### Table of lattice parameters a for crystals of space group Pmmm that contain palladium

Below are the lattice parameters a of 14 crystals of space group Pmmm that contain palladium. None of these numbers are measured. They come from r2SCAN calculations done in VASP 6.6.1. The average atomic mass is just a consequence of the composition, so it is not an output of the calculations.

```
crystal     mean atomic mass (u)   a (Å)
Co2PdRuSi8                 45.84  3.7639
CoPd3Si8                   50.24  3.8976
ZrTi2PdSi4                 50.71  3.8090
TiPdSi2                    52.61  3.5446
ZrVPd2Si4                  58.42  4.1646
Fe3Ni7PdPt                 73.32  3.6615
V2Ni5Pd5                   77.29  3.6194
Nb2Ni5Pd5                  84.28  3.7172
InNiCuPd                   85.87  3.6854
NiCuPdSn                   86.84  3.7636
NiCuPd4Sn2                 98.17  3.9002
Ta2Ni5Pd5                  98.96  3.7175
NiAuPd4Sn2                114.85  3.9296
VPdPt                     117.48  2.7219
```

The lattice parameter a is largest for ZrVPd2Si4, with 4.1646 Å, and smallest for VPdPt, with 2.7219 Å. The lattice parameter a does not say much about the mean atomic mass here. The two do not follow any clear pattern. CoPd3Si8 and NiCuPd4Sn2 almost match in lattice parameter a (3.8976 Å, 3.9002 Å), and still the mean atomic mass separates them clearly (50.24 u, 98.17 u). Going down the group in the series V2Ni5Pd5 3.6194 Å, Nb2Ni5Pd5 3.7172 Å, Ta2Ni5Pd5 3.7175 Å, the lattice parameter a rises at every step.